# Calculated effective electron masses for crystals of three elements

For 7 crystals of three elements, the table gives the effective electron masses as calculated with revPBE using GPAW. Relaxation of the crystal structures was done first, with PBEsol. The mean atomic mass is not a calculated result but follows from the formula.

```
crystal   structure  mean atomic mass (u)  electron mass (mₑ)
Ge3Sn3N8        P-6                 49.01                0.17
ZnSnO3          R32                 46.42                0.20
AlGa2As3       Imm2                 65.20                0.07
Al3AsP2        P3m1                 36.30                0.32
BaTiO3         P4mm                 46.64                0.62
TiSiO4        F-43m                 23.32                3.68
AlGa3O6          Cm                 33.21                0.27
```

As a rule, the effective electron mass is smaller where the mean atomic mass is higher, with some exceptions. One exception is BaTiO3. It has a higher mean atomic mass than AlGa3O6, 46.64 u against 33.21 u, but a larger effective electron mass, 0.62 mₑ against 0.27 mₑ. TiSiO4 has the largest effective electron mass in the table (3.68 mₑ). The smallest belongs to AlGa2As3 (0.07 mₑ).